Shear modulus, density, lattice parameter a and elastic constant C44 of crystals with the rock-salt structure that contain oxygen

Below are 10 crystals with the rock-salt structure that contain oxygen with their shear modulus, density, lattice parameter a and elastic constant C44. All values were calculated in VASP 6.6.1 at the r2SCAN level.

```
crystal  shear modulus (GPa)  density (g/cm³)   a (Å)  C44 (GPa)
SrO                     60.2              5.0  5.1695       55.3
BeO                    155.8              3.5  3.6245      324.3
CeO                     84.6              8.5  4.9636       59.8
CuO                     41.2              7.2  4.1923       57.7
EuO                     63.2              8.7  5.0369       53.2
PbO                     40.6             10.4  5.2191       31.9
YO                      88.9              6.3  4.7959       65.7
LaO                     68.2              7.6  5.1430       53.3
CaO                     82.1              3.4  4.8060       78.3
ZnO                     71.2              6.9  4.2760       90.0
```

In crystals whose elastic constant C44 is higher, the density is mostly lower. CeO goes against this: its elastic constant C44 is higher than that of SrO (59.8 GPa against 55.3 GPa), yet its density of 8.5 g/cm³ is higher than the 5.0 g/cm³ of SrO.